We calculated the distance to the site's neighbours and maximum gap near the Fermi level of 10 scandium-doped crystals with r2SCAN+D3(BJ)-ATM in the unnamed plane-wave code. The table reports the results.

```
crystal     crystal structure                      defect  mean distance to neighbours (Å)  max. gap near the Fermi level (eV)
CaAl2O4                P2_1/m  Sc-doped, cell of 28 atoms                           2.3772                                4.71
SnSe2               CdI2 type  Sc-doped, cell of 27 atoms                           2.7177                                0.62
AlAgS2                   P3m1  Sc-doped, cell of 36 atoms                           2.5496                                2.27
CaClF                P6_3/mmc  Sc-doped, cell of 24 atoms                           2.1200                                5.15
Cu2ZnSnSe4                I-4  Sc-doped, cell of 40 atoms                           2.5663                                0.35
LiNbO3                    R3c  Sc-doped, cell of 40 atoms                           2.1188                                3.59
MoSe2                P6_3/mmc  Sc-doped, cell of 24 atoms                           2.6056                                0.46
ZrO2                   P2_1/c  Sc-doped, cell of 24 atoms                           2.1791                                4.25
YTaO4                    P2/c  Sc-doped, cell of 24 atoms                           2.3223                                4.58
WMo3S8                     Cm  Sc-doped, cell of 48 atoms                           2.5067                                0.35
```

On the whole, the crystals with the larger maximum gap near the Fermi level are those with the smaller distance to the site's neighbours. Compare Sc-doped CaAl2O4 with Sc-doped LiNbO3. The maximum gap near the Fermi level is 4.71 eV for Sc-doped CaAl2O4 and 3.59 eV for Sc-doped LiNbO3. The distance to the site's neighbours, however, is 2.3772 Å for Sc-doped CaAl2O4 and 2.1188 Å for Sc-doped LiNbO3, so it is larger for Sc-doped CaAl2O4.

A further exception appears when Sc-doped SnSe2 is compared with Sc-doped WMo3S8. Here Sc-doped SnSe2 shows the larger maximum gap near the Fermi level (0.62 eV against 0.35 eV). Yet its distance to the site's neighbours of 2.7177 Å is larger than the 2.5067 Å found for Sc-doped WMo3S8. The distance to the site's neighbours is largest for Sc-doped SnSe2 (2.7177 Å). It is smallest for Sc-doped LiNbO3 (2.1188 Å). For the 3 crystals that contain selenium, the mean distance to the site's neighbours is 2.6299 Å. It is 2.3105 Å for all other crystals.